### Computed density of states near the Fermi level and work function of films with (100) faces

This table records the calculated density of states near the Fermi level and work function for 16 films with (100) faces. All calculations were done with optB88-vdW in SIESTA. The calculations started from crystal structures that had been relaxed with PBEsol.

| crystal | crystal structure | film | DOS within 0.2 eV of the Fermi level (states/eV per atom) | work function (eV) |
|---|---|---|---|---|
| VRuO4(100) | Cmmm | 6.5 Å | 0.5 | 5.30 |
| Si2Ge2SnC(100) | Imm2 | 5.4 Å | 0.3 | 4.75 |
| Nb2Te3(100) | C2/m | 6.2 Å | 0.5 | 4.65 |
| CoPd(100) | Pmmn | 7.9 Å | 1.1 | 4.49 |
| CuAg2Sn(100) | Pmn2_1 | 6.9 Å | 0.3 | 4.49 |
| Si5Ge3C2(100) | I-4m2 | 3.6 Å | 0.2 | 4.49 |
| AgIrGe2(100) | Pmn2_1 | 5.5 Å | 0.5 | 4.41 |
| Ti2Ni2SiGe(100) | Pmn2_1 | 3.7 Å | 0.9 | 4.33 |
| TiNiGe2(100) | Pmn2_1 | 9.7 Å | 0.6 | 4.26 |
| Ta3Ga2(100) | P4/mbm | 13.7 Å | 0.6 | 4.21 |
| LiIr3(100) | Imm2 | 5.3 Å | 1.0 | 4.17 |
| Al6Co(100) | I4/mmm | 4.2 Å | 0.7 | 4.03 |
| TiGe2(100) | Fddd | 3.8 Å | 0.6 | 3.98 |
| ReMo4(100) | C2/m | 19.1 Å | 0.8 | 3.86 |
| Ti2V2CN(100) | C2/m | 6.8 Å | 0.9 | 3.05 |
| Zr2Ga(100) | I4/mcm | 6.6 Å | 1.2 | 3.02 |

The density of states near the Fermi level ranged from 0.2 states/eV per atom for Si5Ge3C2(100) to 1.2 states/eV per atom for Zr2Ga(100), so these two crystals had the lowest and the highest density of states near the Fermi level in the set. Across the table, the density of states near the Fermi level was generally lower for crystals whose work function was larger. Against this tendency, CoPd(100) had a larger work function than TiGe2(100) (4.49 eV against 3.98 eV) but a density of states near the Fermi level that was higher (1.1 states/eV per atom against 0.6 states/eV per atom). Likewise, Si5Ge3C2(100) had a density of states near the Fermi level of 0.2 states/eV per atom while VRuO4(100) had one of 0.5 states/eV per atom, which was higher, even though VRuO4(100) had the larger work function (5.30 eV against 4.49 eV). A nearly equal work function did not mean a similar density of states near the Fermi level: CoPd(100) (4.49 eV) and AgIrGe2(100) (4.41 eV) gave a density of states near the Fermi level of 1.1 states/eV per atom and 0.5 states/eV per atom, respectively.